Computed mean nearest-neighbour distance, density and maximum atomic spin moment across crystals of space group P6_3/m

This table collects 9 crystals of space group P6_3/m. Their mean nearest-neighbour distance, density and maximum atomic spin moment were calculated with VASP at the PBE level. The mean atomic mass column needs no calculation of its own, since the formula fixes it.

| crystal | mean atomic mass (u) | mean nearest-neighbour distance (Å) | density (g/cm³) | max. spin moment of an atom (μB) |
|---|---|---|---|---|
| DyH3O3 | 31 | 1.18 | 5.650 | 4.9 |
| GdH3O3 | 30 | 1.19 | 5.359 | 6.8 |
| SmH3O3 | 29 | 1.19 | 5.041 | 5.0 |
| PrH3O3 | 27 | 1.20 | 4.609 | 1.9 |
| CeH3O3 | 27 | 1.20 | 4.510 | 1.0 |
| TlFe3S3 | 67 | 2.43 | 5.805 | 2.0 |
| TlFe3Se3 | 87 | 2.57 | 6.948 | 2.0 |
| TlFe3Te3 | 108 | 2.71 | 7.606 | 2.2 |
| GdCl3 | 66 | 2.81 | 4.358 | 6.8 |

Crystals with a higher density tend to have a higher mean atomic mass as well, though not in every case. The trend does not hold for SmH3O3 and GdCl3. SmH3O3 has a higher density than GdCl3 (5.041 g/cm³ and 4.358 g/cm³). Its mean atomic mass of 29 u is still lower than the 66 u of GdCl3. The density of GdCl3 is lower than that of SmH3O3 even though its atoms are heavier. The reason is the volume per atom, which is 25.112 Å³ for GdCl3 and 9.476 Å³ for SmH3O3. The 3 crystals that contain thallium have a mean density of 6.786 g/cm³. The others average 4.921 g/cm³. The highest density in this set belongs to TlFe3Te3 (7.606 g/cm³). The lowest belongs to GdCl3 (4.358 g/cm³). In the series TlFe3S3 5.805 g/cm³, TlFe3Se3 6.948 g/cm³, TlFe3Te3 7.606 g/cm³, only one element changes, moving down its group, and the density rises at each step.